In GPAW, we ran LDA calculations on 10 films with (100) faces. The table holds the resulting work function, density of states near the Fermi level and surface energy.

```
crystal          crystal structure    film  work function (eV)  DOS within 0.2 eV of the Fermi level (states/eV per atom)  surface energy (J/m²)
CoRh(100)                     Pmmn   9.1 Å                4.96                                                       1.69                    3.0
SrSi(100)                     Cmcm   7.1 Å                3.48                                                       0.76                    1.1
TaMnGe4(100)                  C2/m  16.3 Å                4.89                                                       0.58                    1.3
Al6CuIrMo(100)                I4mm   6.0 Å                4.57                                                       0.55                    1.6
TiSi2(100)                    Fddd   5.9 Å                3.99                                                       0.71                    2.5
LaPd2Sb2(100)               P4/nmm   9.2 Å                4.37                                                       0.52                    1.0
NaAlSi(100)                 P4/nmm   6.1 Å                3.95                                                       0.29                    0.8
WMo(100)                      Cmmm   6.3 Å                4.33                                                       1.25                    4.1
Co3Ni2Si10(100)               C2/m  10.8 Å                5.14                                                       0.37                    2.2
NaZn2Ga2(100)               I4/mmm   5.9 Å                3.77                                                       0.41                    0.8
```

In most cases, the crystals whose density of states near the Fermi level is higher are also those whose surface energy is higher. One exception is SrSi(100), whose density of states near the Fermi level of 0.76 states/eV per atom is higher than the 0.37 states/eV per atom of Co3Ni2Si10(100), whilst its surface energy, 1.1 J/m², is lower than 2.2 J/m².